**Point defects in crystals that contain selenium: calculated distance to the site's neighbours and change in volume per atom**

The table below gives the distance to the site's neighbours and change in volume per atom for 8 point defects in crystals that contain selenium. All values were obtained from PBEsol calculations carried out in Quantum ESPRESSO.

| crystal | crystal structure | defect | mean distance to neighbours (Å) | change in volume (%) |
|---|---|---|---|---|
| Pb4Se3S | P4/mmm | 12.5% Au | 2.96 | -1.3 |
| Pb5Te4Se | R-3m | 6.67% Al | 2.92 | -1.9 |
| Ni3Pb2Se2 | R-3m | 25% Ga | 2.81 | -4.3 |
| SnSe | rock salt | Al-doped, cell of 32 atoms | 2.74 | -1.4 |
| ZrHfSeC | R3m | 14.3% P, −2.4% biaxial strain in the (0001) plane | 2.70 | -0.8 |
| GaInCu2Se4 | I-4 | Mg-doped, cell of 32 atoms | 2.57 | 2.7 |
| MgHgSe2 | P3m1 | Au-doped, cell of 36 atoms | 2.57 | -0.3 |
| HgSe | zinc blende | 12.5% Al | 2.47 | -1.1 |

For the majority of entries, a crystal whose distance to the site's neighbours is larger than that of another has a smaller change in volume per atom. Comparing Pb4Se3S with 12.5% Au and Ni3Pb2Se2 with 25% Ga shows a deviation from this behaviour, since Pb4Se3S with 12.5% Au combines a larger distance to the site's neighbours (2.96 Å against 2.81 Å) with a change in volume per atom that is larger (-1.3 % against -4.3 %). For the 3 crystals that contain lead, we obtain a mean change in volume per atom of -2.5 %, while the rest average -0.2 %. With a change in volume per atom of 2.7 %, Mg-doped GaInCu2Se4 stands at the upper end of the range, while Ni3Pb2Se2 with 25% Ga, at -4.3 %, marks the lower end.